# Electron affinity, minimum direct gap and surface energy for a set of films that contain tellurium

This table contains the electron affinity, minimum direct gap and surface energy of 14 films that contain tellurium. All values were obtained from calculations with r2SCAN in VASP.

```json
[
  {"crystal": "GeSnTe2(010)", "crystal structure": "Cm", "film": "10.7 Å", "electron affinity (eV)": 4.10, "minimum direct gap (eV)": 0.8, "surface energy (J/m²)": 0.30},
  {"crystal": "Ga2Te5(100)", "crystal structure": "I4/m", "film": "7.9 Å", "electron affinity (eV)": 4.08, "minimum direct gap (eV)": 1.5, "surface energy (J/m²)": 0.18},
  {"crystal": "Pb3TeSe2(110)", "crystal structure": "P2/m", "film": "7.6 Å", "electron affinity (eV)": 4.06, "minimum direct gap (eV)": 1.1, "surface energy (J/m²)": 0.35},
  {"crystal": "RuTe2(001)", "crystal structure": "Pa-3", "film": "12.8 Å", "electron affinity (eV)": 4.49, "minimum direct gap (eV)": 0.5, "surface energy (J/m²)": 0.89},
  {"crystal": "NaLaTe2(10-10)", "crystal structure": "R-3m", "film": "7.9 Å", "electron affinity (eV)": 3.58, "minimum direct gap (eV)": 2.0, "surface energy (J/m²)": 0.69},
  {"crystal": "KNaTe(001)", "crystal structure": "Pnma", "film": "18.5 Å", "electron affinity (eV)": 1.25, "minimum direct gap (eV)": 2.4, "surface energy (J/m²)": 0.32},
  {"crystal": "Pb6Te5Se(10-10)", "crystal structure": "P-3m1", "film": "3.9 Å", "electron affinity (eV)": 3.93, "minimum direct gap (eV)": 0.7, "surface energy (J/m²)": 0.42},
  {"crystal": "Cd3TeSe2(110)", "crystal structure": "Cmc2_1", "film": "8.7 Å", "electron affinity (eV)": 4.00, "minimum direct gap (eV)": 1.9, "surface energy (J/m²)": 0.27},
  {"crystal": "Cd2TeS(11-20)", "crystal structure": "R3m", "film": "6.5 Å", "electron affinity (eV)": 3.85, "minimum direct gap (eV)": 1.9, "surface energy (J/m²)": 0.31},
  {"crystal": "Mg4HgTe5(100)", "crystal structure": "I-4", "film": "15.3 Å", "electron affinity (eV)": 4.84, "minimum direct gap (eV)": 1.0, "surface energy (J/m²)": 0.59},
  {"crystal": "Zn4TeSe2S(100)", "crystal structure": "I-42m", "film": "11.4 Å", "electron affinity (eV)": 3.78, "minimum direct gap (eV)": 1.1, "surface energy (J/m²)": 0.90},
  {"crystal": "Sc2GeTe3Se(010)", "crystal structure": "Imm2", "film": "8.7 Å", "electron affinity (eV)": 4.15, "minimum direct gap (eV)": 0.8, "surface energy (J/m²)": 0.33},
  {"crystal": "GaCuTe2(110)", "crystal structure": "I-42d", "film": "4.2 Å", "electron affinity (eV)": 3.66, "minimum direct gap (eV)": 1.6, "surface energy (J/m²)": 0.32},
  {"crystal": "TlAgTe(010)", "crystal structure": "Pnma", "film": "9.7 Å", "electron affinity (eV)": 3.42, "minimum direct gap (eV)": 1.3, "surface energy (J/m²)": 0.28}
]
```

The largest minimum direct gap in the table belongs to KNaTe(001), at 2.4 eV, while the smallest is that of RuTe2(001), at 0.5 eV. A tendency can be observed for the electron affinity to be smaller in crystals whose minimum direct gap is larger, though not without exceptions. Compared with TlAgTe(010), Cd3TeSe2(110) has the larger minimum direct gap (1.9 eV against 1.3 eV) and nevertheless the larger electron affinity (4.00 eV against 3.42 eV), contrary to the tendency.